## Ionisation energy, electron affinity and minimum direct gap of films that contain caesium, calculated values

The following table reports calculated ionisation energy, electron affinity and minimum direct gap for 8 films that contain caesium. The calculations were made with r2SCAN, and VASP 6.6.1 was used throughout. Before these calculations, the structures were relaxed with a different method, PBE.

| crystal | crystal structure | film | ionisation energy (eV) | electron affinity (eV) | minimum direct gap (eV) |
|---|---|---|---|---|---|
| CsH(110) | CsCl type | 13.6 Å | 3.0 | 0.364 | 3.21 |
| Cs2O(11-20) | R-3m | 10.6 Å | 2.0 | 1.221 | 0.82 |
| CsRb2I3(110) | – | 10 Å, Rb at the surface | 5.3 | 1.607 | 3.70 |
| Cs2RbTlI4(11-20) | – | 11 Å, Tl at the surface | 5.6 | 1.651 | 3.97 |
| CsK2I3(110) | – | 10 Å, K at the surface | 5.5 | 1.889 | 3.56 |
| CsMgICl2(11-20) | – | 7 Å, I at the surface | 6.2 | 2.051 | 4.20 |
| Cs2TeCl6(111) | Fm-3m | 12.5 Å | 6.3 | 3.259 | 3.16 |
| CsTl2I3(110) | – | 10 Å, Tl at the surface | 5.8 | 3.694 | 2.49 |

- The highest ionisation energy in the table belongs to Cs2TeCl6(111) (6.3 eV). The lowest is that of Cs2O(11-20) (2.0 eV).
- Taken as a whole, the table shows a larger electron affinity for crystals whose ionisation energy is higher.
- An exception is found in CsH(110) and Cs2O(11-20). The ionisation energy of CsH(110) is higher (3.0 eV against 2.0 eV), but its electron affinity, at 0.364 eV, is smaller than that of Cs2O(11-20), at 1.221 eV.
- The 5 crystals that contain iodine have a mean ionisation energy of 5.7 eV, while the remaining crystals have a mean of 3.8 eV.